### Crystals of four elements and their calculated density of states near the Fermi level and maximum atomic spin moment

The density of states near the Fermi level and maximum atomic spin moment of 17 crystals of four elements, calculated at the revTPSS level with VASP, are listed in the table. Prior to these calculations, all structures were relaxed with r2SCAN. The values of the mean atomic mass are derived from the composition alone and are not results of the calculations.

<table>
<tr><th>crystal</th><th>DOS within 0.2 eV of the Fermi level (states/eV per atom)</th><th>max. spin moment of an atom (μB)</th><th>mean atomic mass (u)</th></tr>
<tr><td>Sc2FeRuO6 (R3)</td><td>0.45</td><td>3.733</td><td>34.3</td></tr>
<tr><td>FeHSeO (Pm)</td><td>0.34</td><td>3.584</td><td>38.0</td></tr>
<tr><td>Al5CoNi3Cu (P4mm)</td><td>0.38</td><td>0.536</td><td>43.3</td></tr>
<tr><td>BaSrCo2O6 (P4/mmm)</td><td>0.72</td><td>1.997</td><td>43.9</td></tr>
<tr><td>BaSrCo2O6 (P-6m2)</td><td>0.40</td><td>0.771</td><td>43.9</td></tr>
<tr><td>FeRuSb2O6 (R3)</td><td>0.61</td><td>3.775</td><td>49.6</td></tr>
<tr><td>MnFeCo2Ni4 (Pmm2)</td><td>0.80</td><td>3.284</td><td>57.9</td></tr>
<tr><td>Co3Pd2RuSi3 (Amm2)</td><td>0.59</td><td>1.167</td><td>63.9</td></tr>
<tr><td>AlRuBi2O6 (R-3)</td><td>0.42</td><td>0.721</td><td>64.2</td></tr>
<tr><td>CoCu2SnSe4 (I-42m)</td><td>0.19</td><td>2.189</td><td>77.6</td></tr>
<tr><td>La2MnAlSe6 (Fm-3m)</td><td>0.19</td><td>3.588</td><td>83.4</td></tr>
<tr><td>AlCoCuIr (P3m1)</td><td>0.87</td><td>1.230</td><td>85.4</td></tr>
<tr><td>CoCu2PbSe4 (I-42m)</td><td>0.40</td><td>2.029</td><td>88.6</td></tr>
<tr><td>Fe2CoNi3Pt2 (Pmmm)</td><td>0.57</td><td>3.026</td><td>92.1</td></tr>
<tr><td>CoNiCuIr (P3m1)</td><td>0.97</td><td>1.868</td><td>93.3</td></tr>
<tr><td>CoCuRhIr (P3m1)</td><td>0.89</td><td>1.950</td><td>104.4</td></tr>
<tr><td>CoCuAgIr (P3m1)</td><td>0.83</td><td>1.909</td><td>105.6</td></tr>
</table>

Among the crystals listed, FeRuSb2O6 exhibits the largest maximum atomic spin moment, at 3.775 μB, while Al5CoNi3Cu exhibits the smallest, at 0.536 μB. For the crystals considered here, density of states near the Fermi level and maximum atomic spin moment vary largely independently of each other. It is not shown by such calculations that all of these crystals can be produced, and several are known only from theory.